### Table of density and electron–phonon coupling constant for crystals of two elements

Calculated density and electron–phonon coupling constant are given for 17 crystals of two elements. The calculations used PBEsol and were run in the unnamed plane-wave code.

\begin{tabular}{lrr}
\hline
crystal & density (g/cm³) & electron–phonon coupling λ \\
\hline
ScPt3 (Cu3Au type) & 16.947 & 0.3 \\
CuPt (P4/mmm) & 16.191 & 0.3 \\
Ir2Sb (antifluorite) & 15.561 & 0.2 \\
TiW2 (CdI2 type) & 14.741 & 0.5 \\
InPd5 (R32) & 11.722 & 0.1 \\
CuRh (P3m1) & 10.937 & 0.3 \\
PtGe2 (Pnnm) & 10.808 & 0.4 \\
InAg3 (Cu3Au type) & 10.273 & 0.3 \\
Al2Ir (P-62m) & 9.466 & 0.2 \\
WP2 (C2/m) & 9.435 & 0.3 \\
Nb3Ag (Cmmm) & 9.307 & 0.5 \\
Cu3Sn (P6\_3/mmc) & 9.284 & 0.3 \\
ZrNi3 (P6\_3/mmc) & 8.791 & 0.1 \\
BaSi2 (CdI2 type) & 4.381 & 0.4 \\
LaMg3 (Fm-3m) & 3.433 & 0.3 \\
Sc6O (P-31m) & 3.366 & 0.4 \\
TiAl3 (Pmmm) & 3.352 & 0.3 \\
\hline
\end{tabular}

The highest density in the table belongs to ScPt3 (16.947 g/cm³), the lowest to TiAl3 (3.352 g/cm³). Sorting the crystals by electron–phonon coupling constant gives no systematic ordering of the density. For the 3 crystals in the table that contain platinum, the density averages 14.649 g/cm³. The remaining crystals average 8.861 g/cm³.